The following 8 crystals of space group P4/mmm are listed with their volume per atom and elastic constant C12, as calculated in the unnamed plane-wave code with r2SCAN. The column of mean atomic mass follows directly from each formula.

| crystal | volume per atom (Å³) | mean atomic mass (u) | C12 (GPa) |
|---|---|---|---|
| CuIr2W | 13.972 | 158.0 | 133 |
| In4CuPd | 21.314 | 104.9 | 53 |
| In4CoPd | 20.541 | 104.1 | 72 |
| BaSrSbCl | 37.179 | 95.5 | 26 |
| TaWSi2Ge2 | 14.702 | 94.4 | 133 |
| Ta2Al5Rh | 15.585 | 75.0 | 143 |
| Li2MgBi | 20.944 | 61.8 | 14 |
| SrGe2PbO6 | 11.169 | 53.6 | 131 |

Volume per atom and elastic constant C12 tend to move in opposite directions: where volume per atom is larger, elastic constant C12 is mostly lower. Against the tendency: volume per atom 15.585 Å³ for Ta2Al5Rh and 11.169 Å³ for SrGe2PbO6, elastic constant C12 143 GPa and 131 GPa. The elastic constant C12 of Ta2Al5Rh is thus higher despite its larger volume per atom. The highest elastic constant C12 belongs to Ta2Al5Rh, at 143 GPa. The lowest belongs to Li2MgBi, at 14 GPa.